## Calculated mean nearest-neighbour distance and surface energy for films with (001) faces

For 9 films with (001) faces I calculated the mean nearest-neighbour distance and surface energy with PET-OMat-S, using UPET 0.3.1, and collected the results in the table below.

```
crystal       crystal structure    film  mean nearest-neighbour distance (Å)  surface energy (J/m²)
Mo2C(001)                  Pbcn  10.4 Å                               2.0850                  2.916
Fe(001)                     fcc  13.6 Å                               2.4441                  2.591
Ti2Ag(001)               I4/mmm  12.1 Å                               2.8438                  2.506
Ni(001)                     fcc  10.4 Å                               2.4526                  2.445
LiAlO2(001)            P4_12_12   6.3 Å                               1.7462                  1.550
HfTa2C3(001)             I4/mmm  13.5 Å                               2.1940                  1.353
Al(001)                     fcc  10.0 Å                               2.8533                  0.904
PbTe(001)             rock salt  16.4 Å                               3.1665                  0.143
TlI(001)              rock salt   7.1 Å                               3.3221                  0.044
```

In this set, TlI(001) has the largest mean nearest-neighbour distance, 3.3221 Å, and LiAlO2(001) the smallest, 1.7462 Å. Looking down the columns, crystals with a larger mean nearest-neighbour distance usually show a lower surface energy.

Compare Fe(001) with LiAlO2(001). Although Fe(001) has the larger mean nearest-neighbour distance, 2.4441 Å against 1.7462 Å, its surface energy of 2.591 J/m² is higher than that of LiAlO2(001), 1.550 J/m². The mean nearest-neighbour distance hardly separates Ti2Ag(001) (2.8438 Å) from Al(001) (2.8533 Å), but the surface energy does: 2.506 J/m² for the first and 0.904 J/m² for the second.